The table below lists the maximum zone-centre phonon frequency without LO shift, density and volume per atom of 14 crystals that contain indium, all calculated with LDA in Quantum ESPRESSO.

| crystal | structure | max. phonon at Γ, no LO shift (cm⁻¹) | density (g/cm³) | volume per atom (Å³) |
|---|---|---|---|---|
| InSb | zinc blende | 177.9 | 5.86 | 33.5 |
| In2CdTe4 | I-4 | 179.1 | 6.13 | 33.0 |
| In2AsP | I-42d | 324.2 | 5.36 | 26.0 |
| InP | zinc blende | 304.0 | 4.91 | 24.7 |
| Al2InAs3 | I-4m2 | 373.9 | 4.55 | 23.9 |
| YInN2 | P3m1 | 535.9 | 6.01 | 16.0 |
| In3BN4 | P3m1 | 1176.8 | 6.71 | 12.7 |
| ScInCu2O4 | P-3m1 | 763.5 | 5.77 | 12.6 |
| LiInO | P4/mmm | 378.7 | 6.06 | 12.6 |
| ScInN2 | P4/mmm | 519.8 | 6.73 | 11.6 |
| ScAlIn2N4 | Cmmm | 661.8 | 6.78 | 10.9 |
| InAlN2 | R-3m | 626.6 | 6.96 | 10.1 |
| Al3InN4 | Pm-3m | 747.4 | 5.57 | 9.4 |
| InB2N3 | P3m1 | 1231.3 | 5.84 | 8.5 |

As a loose trend, the maximum zone-centre phonon frequency without LO shift is lower in those crystals whose volume per atom is larger. The comparison of In3BN4 with InAlN2 goes against the trend. With 12.7 Å³ to 10.1 Å³, In3BN4 has the larger volume per atom, but with 1176.8 cm⁻¹ to 626.6 cm⁻¹, its maximum zone-centre phonon frequency without LO shift is the higher of the two. For maximum zone-centre phonon frequency without LO shift, InB2N3 sits at the upper end of the table with 1231.3 cm⁻¹ and InSb at the lower end with 177.9 cm⁻¹.